Density of states near the Fermi level and maximum atomic spin moment for a set of films that contain cobalt

All values in the table below are results of calculations with HSE06 in the unnamed plane-wave code. They give the density of states near the Fermi level and maximum atomic spin moment of 8 films that contain cobalt. The geometries on which these values rest were obtained by relaxation with PBEsol.

```
crystal	crystal structure	film	DOS within 0.2 eV of the Fermi level (states/eV per atom)	max. spin moment of an atom (μB)
Sr2CoCu2S2O2(100)	I4/mmm	3.8 Å	0.19	2.41
Al9Co8Ru2Ge(101)	–	11 Å, Ge at the surface	0.25	1.80
BaCo2Ge2(100)	I4/mmm	4.0 Å	0.31	1.68
Co3Rh(311)	Cu3Au type	6.5 Å	0.31	2.36
Ba2CoPdAs2(11-20)	–	9 Å, Co at the surface	0.32	2.01
Ti2Co(101)	I4/mmm	11.3 Å	0.50	1.58
TiNbCo(001)	–	10 Å, Nb at the surface	0.51	1.79
Fe2Co3(0001)	–	10 Å, Fe at the surface	0.57	3.07
```

No systematic dependence of the maximum atomic spin moment on the density of states near the Fermi level can be discerned among the crystals listed. The largest maximum atomic spin moment in the table belongs to Fe2Co3(0001), with 3.07 μB, and the smallest to Ti2Co(101), with 1.58 μB.